All entries are calculated values: the density of states near the Fermi level and maximum atomic spin moment of 10 films that contain aluminium, computed with LDA using CP2K 2026.2. Prior to these calculations, all structures were relaxed with PBEsol.

| crystal | crystal structure | film | DOS within 0.2 eV of the Fermi level (states/eV per atom) | max. spin moment of an atom (μB) |
|---|---|---|---|---|
| MnAl2Cu(110) | P4/mmm | 5.9 Å | 0.53 | 3.3 |
| MnAl(110) | P4/mmm | 11.6 Å | 0.75 | 3.2 |
| MnAlCdCu(110) | P4mm | 4.0 Å | 0.79 | 3.7 |
| Mn2ZnAl(110) | P4/mmm | 5.7 Å | 0.82 | 3.5 |
| AlFe3(111) | Cu3Au type | 10.4 Å | 0.84 | 2.5 |
| MnAlGe(100) | P4/nmm | 5.8 Å | 0.84 | 3.0 |
| MnAl2Si(10-10) | P6_3/mmc | 10.3 Å | 0.86 | 0.0 |
| TiAl2Cu3(100) | – | 11 Å, Ti at the surface | 0.96 | 0.0 |
| AlNi3(311) | Cu3Au type | 5.3 Å | 1.18 | 0.4 |
| MnAlCo2(110) | Heusler | 4.0 Å | 1.42 | 3.0 |

MnAlCo2(110) and MnAl2Cu(110) mark the two ends of the density of states near the Fermi level range, at 1.42 states/eV per atom and 0.53 states/eV per atom respectively. A higher density of states near the Fermi level is, for most entries, accompanied by a smaller maximum atomic spin moment. This does not apply to every pair. MnAlCo2(110) has a higher density of states near the Fermi level than MnAl2Si(10-10) (1.42 states/eV per atom and 0.86 states/eV per atom) and nevertheless a larger maximum atomic spin moment (3.0 μB and 0.0 μB).